None of the numbers in this table were measured. They are the band gaps of 11 crystals that contain tungsten, computed with HSE06@PBE in GPAW. The crystal structures used here had been relaxed beforehand with a different method, rev-vdW-DF2. Only the mean atomic mass does not come from the calculations, since it is determined by the formula.

\begin{tabular}{lrr}
\hline
crystal & mean atomic mass (u) & band gap (eV) \\
\hline
WO2F2 (Pmc2\_1) & 51 & 3.70 \\
WMoBr4O4 (Pm) & 66 & 2.14 \\
WO2 (R3m) & 72 & 1.82 \\
Au2WS4 (P-42m) & 101 & 1.32 \\
WMo3Se4S4 (Pm) & 76 & 1.31 \\
W2Mo2TeSe7 (Pm) & 103 & 1.31 \\
WMoSe3S (P3m1) & 91 & 1.29 \\
W4Te3Se5 (Pm) & 126 & 1.26 \\
W2Mo2Te7S (Pm) & 124 & 1.13 \\
W2Te3Se (P-3m1) & 138 & 0.97 \\
WTeSe (P3m1) & 130 & 0.74 \\
\hline
\end{tabular}

Of all the crystals in the table, WO2F2 has the largest band gap, at 3.70 eV, and WTeSe has the smallest, at 0.74 eV. There is a general tendency in the table for a higher mean atomic mass to go along with a smaller band gap.

Compare Au2WS4 and WMo3Se4S4: the mean atomic mass is higher for Au2WS4 (101 u, against 76 u), while the band gap is larger (1.32 eV, against 1.31 eV). Of the crystals in the table, 3 contain oxygen. Their mean band gap is 2.55 eV, against 1.17 eV for the others.